# Results for mean nearest-neighbour distance and minimum direct gap of crystals that contain calcium

For 11 crystals that contain calcium, the mean nearest-neighbour distance and minimum direct gap were calculated with LDA using GPAW, and the values are given below. The mean atomic mass in the table is not a result of the calculations but follows from the formula.

```
crystal,structure,mean nearest-neighbour distance (Å),mean atomic mass (u),minimum direct gap (eV)
CaTe,zinc blende,2.998,83.84,3.00
Ca3Sb2,P-3m1,3.107,72.75,0.83
Ca2AsI,R-3m,2.963,70.49,1.56
CaMg2As2,P-3m1,2.690,47.71,1.69
CaZn2P2,P-3m1,2.475,46.56,1.02
Ca2ZrSnO6,Fm-3m,2.163,38.61,3.95
BaCaTi2O6,Fm-3m,2.103,36.91,1.82
CaZrO3,cubic perovskite,2.192,35.86,3.54
Ca2ZrO4,I4/mmm,2.060,33.63,3.30
CaAs2O6,P-31m,1.894,31.77,4.05
Ca2ZrTiO6,P4/mmm,2.085,31.52,1.84
```

For Ca3Sb2 a mean nearest-neighbour distance of 3.107 Å was obtained, the largest in the set, and for CaAs2O6 one of 1.894 Å, the smallest. Where the mean atomic mass is higher, the mean nearest-neighbour distance is mostly larger too. An exception is found in CaTe and Ca3Sb2: the mean atomic mass of CaTe is higher (83.84 u against 72.75 u), yet its mean nearest-neighbour distance is smaller (2.998 Å against 3.107 Å).